Calculated formation energy and phonon-limited resistivity at 300 K of crystals that contain titanium

We calculated the formation energy and phonon-limited resistivity at 300 K of 16 crystals that contain titanium using r2SCAN as implemented in the unnamed plane-wave code, and the results are collected in the following table.

| crystal | formation energy (eV/atom) | resistivity from phonons at 300 K (μΩ cm) |
|---|---|---|
| TiNbSi4 (F222) | −0.54 | 11.72 |
| TiCuMo (P4/nmm) | −0.17 | 12.97 |
| HfTi2C3 (P-3m1) | −1.03 | 13.45 |
| TiTa2Si6 (C222) | −0.50 | 14.21 |
| Ti2TaGe6 (C222) | −0.34 | 18.96 |
| Ti2CN (P-6m2) | −1.37 | 19.74 |
| Zr2TiN3 (P-3m1) | −1.90 | 21.61 |
| ZrHfTi2Si4 (Pm) | −0.83 | 22.32 |
| TiMoSi4 (P4/mmm) | −0.41 | 23.16 |
| HfTiN2 (P4/mmm) | −1.89 | 24.38 |
| TiW2CN2 (P-6m2) | −0.87 | 26.34 |
| TiAlNiCu (F-43m) | −0.51 | 32.91 |
| TiWSi2Ge2 (F222) | −0.22 | 41.87 |
| ScTiSi (P4/nmm) | −0.75 | 43.71 |
| TiMoN2 (P312) | −1.12 | 81.39 |
| HfTi2NiSi4 (Pm) | −0.53 | 84.83 |

The data do not reveal a clear dependence of the formation energy on the phonon-limited resistivity at 300 K.